### Data for crystals of space group P2/m: bulk modulus, density and Young's modulus

The following table contains calculated values of the bulk modulus, density and Young's modulus for 9 crystals of space group P2/m. The calculations were carried out in LAMMPS with EAM.

\begin{tabular}{lrrr}
\hline
crystal & bulk modulus (GPa) & density (g/cm³) & Young's modulus (GPa) \\
\hline
Al3CoNi2 & 156.14 & 6.20 & 206.94 \\
FeCo2Ni & 164.18 & 8.65 & 157.27 \\
CoNiCu2 & 141.25 & 8.82 & 157.94 \\
FeCo2Pd & 165.79 & 9.42 & 144.55 \\
Co2Ni4PdPt & 183.66 & 11.44 & 170.21 \\
Fe3Ag4Pd3Pt2 & 172.48 & 12.44 & 155.90 \\
FeCo2Pt & 182.79 & 12.91 & 133.97 \\
Fe3NiAu4 & 150.23 & 14.94 & 108.39 \\
Fe3Au5 & 164.80 & 16.09 & 121.14 \\
\hline
\end{tabular}

Of the crystals listed, Al3CoNi2 has the highest Young's modulus, at 206.94 GPa, and Fe3NiAu4 the lowest, at 108.39 GPa. As a rule, the crystals with the higher Young's modulus are those with the lower density. This does not hold for Co2Ni4PdPt and FeCo2Ni. The Young's modulus of Co2Ni4PdPt is higher (170.21 GPa against 157.27 GPa), but its density is higher (11.44 g/cm³ against 8.65 g/cm³). Along FeCo2Ni 157.27 GPa, FeCo2Pd 144.55 GPa, FeCo2Pt 133.97 GPa, where only one element moves down its group, each step is accompanied by a fall in the Young's modulus. For the 6 crystals that contain iron, the mean Young's modulus is 136.87 GPa. For the remaining crystals it is 178.36 GPa.